This table collects 19 crystals that contain oxygen together with their band gaps. The values come from calculations with AM05, run in VASP. The crystal structures themselves come from an earlier relaxation with HSE06, a separate method. Unlike the other columns, the mean atomic mass is not calculated from the crystal structure but from the formula alone.

| crystal | structure | band gap (eV) | mean atomic mass (u) |
|---|---|---|---|
| Ca2ScRuO6 | C2/m | 0.000 | 32 |
| SrSnO3 | I4/mcm | 1.875 | 51 |
| WO3 | Pbcn | 1.470 | 58 |
| La3LuAl4O12 | Im-3m | 3.355 | 45 |
| Sr2ScRuO6 | C2/m | 0.000 | 42 |
| NbAlO4 | C2/m | 3.602 | 31 |
| SrSnO3 | Pnma | 2.056 | 51 |
| Ba2HfTiO6 | P4/mmm | 1.806 | 60 |
| ZrSnPb2O6 | Pmm2 | 2.758 | 72 |
| LaLu3Al4O12 | Im-3m | 3.135 | 48 |
| Ta2O5 | C2/c | 3.137 | 63 |
| SrWO4 | I4_1/a | 4.451 | 56 |
| NbO2 | I4_1/a | 0.325 | 42 |
| SiO2 | C222_1 | 5.815 | 20 |
| BaCu2O2 | I4_1/amd | 1.394 | 59 |
| SnPbO3 | I4/mcm | 1.742 | 75 |
| YTaO4 | P2/c | 4.079 | 56 |
| BiFeO3 | R3c | 0.858 | 63 |
| Ba2LaTaO6 | R-3 | 3.697 | 69 |

If you compare the band gap with the mean atomic mass, no clear pattern shows up in this table.